Computed values of the minimum optical phonon frequency, maximum zone-centre phonon frequency without LO shift, density and bulk modulus are given for 8 crystals that contain mercury. We used PBE within GPAW 26.7.0.

| crystal | structure | min. optical phonon at Γ (cm⁻¹) | max. phonon at Γ, no LO shift (cm⁻¹) | density (g/cm³) | bulk modulus (GPa) |
|---|---|---|---|---|---|
| Ag3Hg | Cu3Au type | 76 | 134 | 11.510 | 82.1 |
| LiCuHgI4 | P222 | 32 | 280 | 4.998 | 13.2 |
| ZnHgTeSe | Pmm2 | 32 | 171 | 6.573 | 43.5 |
| Zn2HgSe2S | I-4m2 | 30 | 266 | 5.883 | 55.4 |
| HgS | wurtzite | 25 | 266 | 7.128 | 50.2 |
| ZnHgSe2 | P6_3mc | 22 | 216 | 6.522 | 48.4 |
| CdHg2Te2S | P3m1 | 20 | 224 | 6.723 | 38.8 |
| Hg2TeSe | P3m1 | 19 | 149 | 7.465 | 37.6 |

A higher density usually goes with a lower maximum zone-centre phonon frequency without LO shift in this set. HgS and ZnHgSe2 form an exception. HgS leads in density, with 7.128 g/cm³ against 6.522 g/cm³. Its maximum zone-centre phonon frequency without LO shift is higher nonetheless, with 266 cm⁻¹ against 216 cm⁻¹. The density spans from 4.998 g/cm³ for LiCuHgI4 to 11.510 g/cm³ for Ag3Hg.